The following table holds 9 films with (100) faces that contain germanium together with their work function and surface energy, all calculated by me with LDA in VASP 6.6.1.

| crystal | crystal structure | film | work function (eV) | surface energy (J/m²) |
|---|---|---|---|---|
| Ni2SiGe(100) | P2_1 | 18.2 Å | 4.82 | 0.8 |
| CaBe2Ge2(100) | P4/nmm | 3.9 Å | 4.02 | 1.1 |
| Pd2GeSn(100) | Pmn2_1 | 7.1 Å | 4.71 | 1.4 |
| ZrNiGe2(100) | Pmn2_1 | 5.9 Å | 4.36 | 1.6 |
| PdPtSiGe(100) | Pmn2_1 | 7.2 Å | 4.95 | 1.6 |
| PtGe(100) | Pnma | 8.6 Å | 5.08 | 1.7 |
| NiGe(100) | Pnma | 5.3 Å | 4.74 | 2.0 |
| W3Si4Ge2(100) | C2/m | 11.8 Å | 4.91 | 2.6 |
| TiNiGe(100) | Pnma | 12.2 Å | 3.23 | 2.7 |

The work function is largest for PtGe(100), with 5.08 eV, and smallest for TiNiGe(100), with 3.23 eV. Sorting the crystals by work function does not bring their surface energy into any recognisable order. For PdPtSiGe(100) the work function is 4.95 eV, for W3Si4Ge2(100) it is 4.91 eV, nearly the same value. The surface energy, in contrast, is 1.6 J/m² for PdPtSiGe(100) and 2.6 J/m² for W3Si4Ge2(100). Split into two groups, the table gives a mean work function of 4.89 eV for the 3 crystals that contain silicon and 4.36 eV for all others.